### Table of change in volume per atom, density of states near the Fermi level and distance to the site's neighbours for point defects in crystals that contain tantalum

I calculated the change in volume per atom, density of states near the Fermi level and distance to the site's neighbours of 8 point defects in crystals that contain tantalum with PBEsol, using VASP 6.6.1, and the table lists the results.

```
crystal    crystal structure                                            defect  change in volume (%)  DOS within 0.4 eV of the Fermi level (states/eV per atom)  mean distance to neighbours (Å)
Ta2NbRu3              P4/mmm                        Mn-doped, cell of 24 atoms                 -1.68                                                      0.903                           2.8868
TaW2N3                  Amm2  16.7% C, −1.5% biaxial strain in the (100) plane                 -0.56                                                      0.336                           2.1669
TaNbN2                  P3m1                                          11.1% Mo                 -0.33                                                      0.185                           2.1803
TaPt3                   Pmmn                                          4.17% Zn                 -0.20                                                      0.490                           2.7725
TaCo2               P6_3/mmc                                          12.5% Fe                  0.25                                                      1.332                           2.3443
Ta5W4Mo               P4/mmm                        Hf-doped, cell of 40 atoms                  0.34                                                      0.777                           2.8043
Ta2NbCN2                Amm2                                          12.5% Zr                  1.28                                                      0.289                           2.2285
TiTa3NbC5                R3m                                          11.1% Pb                  2.63                                                      0.318                           2.3415
```

A higher density of states near the Fermi level mostly goes with a larger distance to the site's neighbours in this table. Compare TaW2N3 with 16.7% C and Ta2NbCN2 with 12.5% Zr. Although the density of states near the Fermi level of TaW2N3 with 16.7% C (0.336 states/eV per atom) is higher than that of Ta2NbCN2 with 12.5% Zr (0.289 states/eV per atom), the distance to the site's neighbours of TaW2N3 with 16.7% C (2.1669 Å) is smaller than that of Ta2NbCN2 with 12.5% Zr (2.2285 Å). Likewise, TaCo2 with 12.5% Fe runs against the tendency when set beside Hf-doped Ta5W4Mo: its density of states near the Fermi level is higher (1.332 states/eV per atom against 0.777 states/eV per atom), while its distance to the site's neighbours is smaller (2.3443 Å against 2.8043 Å). Among the crystals that contain nitrogen, 3 in all, the density of states near the Fermi level averages 0.270 states/eV per atom. The remaining crystals average 0.764 states/eV per atom. The highest density of states near the Fermi level in the table belongs to TaCo2 with 12.5% Fe (1.332 states/eV per atom), the lowest to TaNbN2 with 11.1% Mo (0.185 states/eV per atom).